# Minimum direct gap and electron affinity for a set of single layers

Below are the minimum direct gap and electron affinity of 9 single layers. The values come from PBE0@PBE calculations done in GPAW 26.7.0, not from measurement. The relaxation of the structures was carried out with PBE, before the calculations reported here.

\begin{tabular}{lrr}
\hline
crystal & minimum direct gap (eV) & electron affinity (eV) \\
\hline
ZrSn3S8 & 2.8 & 5.274 \\
MgPbO2 & 4.2 & 1.622 \\
BN & 6.8 & 0.685 \\
GaInSe2 & 3.0 & 3.710 \\
Bi4Se3O3 & 2.1 & 4.631 \\
BiAsTe2Se & 1.9 & 4.073 \\
Bi2As4Te3Se6 & 1.7 & 4.434 \\
AlN & 5.6 & 1.828 \\
GaInTe2 & 2.7 & 3.382 \\
\hline
\end{tabular}

The largest electron affinity belongs to ZrSn3S8, at 5.274 eV. The smallest belongs to BN, at 0.685 eV. As a rule, the electron affinity tends to be smaller where the minimum direct gap is larger.

An example that does not fit is ZrSn3S8, whose minimum direct gap (2.8 eV) is larger than that of BiAsTe2Se (1.9 eV), although its electron affinity (5.274 eV) is larger than that of BiAsTe2Se (4.073 eV). Averaged over the 4 crystals that contain selenium, the electron affinity is 4.212 eV. For the rest it is 2.558 eV.